**Calculated density of states near the Fermi level and Fermi velocity of crystals that contain titanium**

The table below lists the density of states near the Fermi level and Fermi velocity of 9 crystals that contain titanium, as calculated with r2SCAN in VASP. The calculations use structures that had previously been relaxed with LDA. The mean atomic mass is not a result of the calculations. It follows directly from the chemical formula.

| crystal | structure | DOS within 0.2 eV of the Fermi level (states/eV per atom) | mean atomic mass (u) | mean Fermi velocity (×10⁵ m/s) |
|---|---|---|---|---|
| TiCu | P4/nmm | 0.55 | 55.71 | 4.051 |
| NaTiS2 | R-3m | 0.57 | 33.74 | 3.392 |
| TiVGe2 | P-6m2 | 0.58 | 61.02 | 4.521 |
| Ti2Ag | I4/mmm | 0.61 | 67.87 | 3.801 |
| LiTiS2 | P-3m1 | 0.46 | 29.73 | 4.099 |
| Ti2CN | R-3m | 0.30 | 30.44 | 6.514 |
| HfTi2Fe | P4/mmm | 0.90 | 82.52 | 3.306 |
| ZrTiN2 | P-6m2 | 0.25 | 41.78 | 5.533 |
| ZrTiGe2 | Amm2 | 0.36 | 71.09 | 3.941 |

The density of states near the Fermi level ranges from 0.25 states/eV per atom for ZrTiN2 to 0.90 states/eV per atom for HfTi2Fe. Crystals with a higher Fermi velocity mostly have a lower density of states near the Fermi level. The tendency has exceptions. One is TiVGe2, which has a higher Fermi velocity than ZrTiGe2 (4.521 ×10⁵ m/s against 3.941 ×10⁵ m/s) but a density of states near the Fermi level of 0.58 states/eV per atom, higher than the 0.36 states/eV per atom of ZrTiGe2.